### Crystals of three elements and their density, mean nearest-neighbour distance and effective hole mass

The table lists 8 crystals of three elements together with their density, mean nearest-neighbour distance and effective hole mass, as calculated with PBE in CP2K 2026.2. The mean atomic mass needs no calculation, since the formula fixes it.

```
crystal,density (g/cm³),mean atomic mass (u),mean nearest-neighbour distance (Å),hole mass (mₑ)
Zn2In2O5 (P6_3/mmc),5.970,48.9,2.0494,2.5
CeSO (half-Heusler),5.390,62.7,2.6603,1.3
PbTiO3 (I4/m),6.562,60.6,1.9387,1.3
Hf3TiSe8 (Pmm2),5.784,101.3,2.5689,0.3
CdPb3Se4 (C2/m),7.608,131.2,2.9796,0.2
LuYO3 (R-3c),7.257,62.4,2.1749,0.8
Cd2SnF6 (Cmcm),5.663,50.8,2.4173,4.0
HfSnO4 (P2/c),7.016,60.2,2.0588,2.1
```

Where the mean atomic mass is higher, the mean nearest-neighbour distance is usually larger too. Compare PbTiO3 with Cd2SnF6. The mean atomic mass is higher for PbTiO3 (60.6 u against 50.8 u), but the mean nearest-neighbour distance of PbTiO3 is smaller (1.9387 Å against 2.4173 Å).